This table contains calculated band gap, effective electron mass and volume per atom for 12 crystals that contain magnesium. Method: r2SCAN. Program: VASP 6.6.1.

| crystal | structure | band gap (eV) | electron mass (mₑ) | volume per atom (Å³) |
|---|---|---|---|---|
| MgGeSb2 | I-42d | 0.662 | 0.068 | 31.442 |
| SrMg2AsP | P3m1 | 1.716 | 0.388 | 24.079 |
| MgS | P6_3mc | 4.156 | 0.277 | 22.586 |
| MgZn3Cd4O8 | Pm | 0.686 | 0.147 | 13.988 |
| Na4MgZnSi2O8 | P1 | 4.187 | 0.444 | 12.498 |
| Sr2MgTeO6 | Fm-3m | 3.392 | 0.395 | 12.408 |
| Mg2ZnCd3O6 | P2/m | 0.779 | 0.214 | 11.899 |
| MgZn3O4 | P3m1 | 1.669 | 0.244 | 11.861 |
| MgSiO3 | R-3c | 4.607 | 0.390 | 10.431 |
| MgZnGa4O8 | F-43m | 3.544 | 0.278 | 10.395 |
| Mg3ZnSi2O8 | R-3m | 4.550 | 0.374 | 9.417 |
| MgSiO3 | R32 | 6.098 | 0.394 | 8.623 |

Of all entries, MgGeSb2 has the largest volume per atom, 31.442 Å³, and MgSiO3 (R32) the smallest volume per atom, 8.623 Å³. A larger band gap mostly goes with a smaller volume per atom in this set.

Against the trend, MgS, although its band gap (4.156 eV) is larger than that of Mg2ZnCd3O6 (0.779 eV), has a volume per atom of 22.586 Å³, which is larger than the 11.899 Å³ of Mg2ZnCd3O6. Although MgS and Na4MgZnSi2O8 are close in band gap, at 4.156 eV and 4.187 eV, they differ clearly in volume per atom, at 22.586 Å³ and 12.498 Å³. Splitting the table into the 9 crystals that contain oxygen and the rest gives a mean volume per atom of 11.280 Å³ for the first group and 26.036 Å³ for the second.